Calculated with MACE-MPA-0+D3(BJ) in MACE, the density and volume per atom of 8 crystals of space group P-1 are summarized in the following table. From the formula alone, the mean atomic mass is fixed, so it is not a computed result.

\begin{tabular}{lrrr}
\hline
crystal & density (g/cm³) & volume per atom (Å³) & mean atomic mass (u) \\
\hline
LiBH8O7 & 1.71 & 7.9 & 8.11 \\
KBH8O7 & 1.71 & 9.7 & 10.00 \\
NaBH8O7 & 1.74 & 8.7 & 9.05 \\
RbBH8O7 & 2.06 & 10.2 & 12.73 \\
In2PO5 & 5.52 & 12.8 & 42.58 \\
TeI & 5.58 & 37.9 & 127.25 \\
Te3SeO12 & 5.85 & 11.6 & 40.86 \\
SiGeSn2O8 & 6.20 & 10.4 & 38.84 \\
\hline
\end{tabular}

For LiBH8O7 1.71 g/cm³, NaBH8O7 1.74 g/cm³, KBH8O7 1.71 g/cm³, RbBH8O7 2.06 g/cm³, the steps down the group change the density in both directions. Crystals with a higher mean atomic mass tend to have a higher density as well. One departure from this trend involves In2PO5 and SiGeSn2O8: although the mean atomic mass of In2PO5 is higher (42.58 u versus 38.84 u), its density, 5.52 g/cm³, is lower than that of SiGeSn2O8, 6.20 g/cm³. Although its atoms are heavier, In2PO5 is the less dense of the two because they take up more room: 12.8 Å³ per atom against 10.4 Å³ for SiGeSn2O8. Since density is mean atomic mass over volume per atom, the larger volume outweighs the higher mass. Of the crystals in the table, 4 contain boron. Their mean density is 1.80 g/cm³, whereas that of the others is 5.79 g/cm³.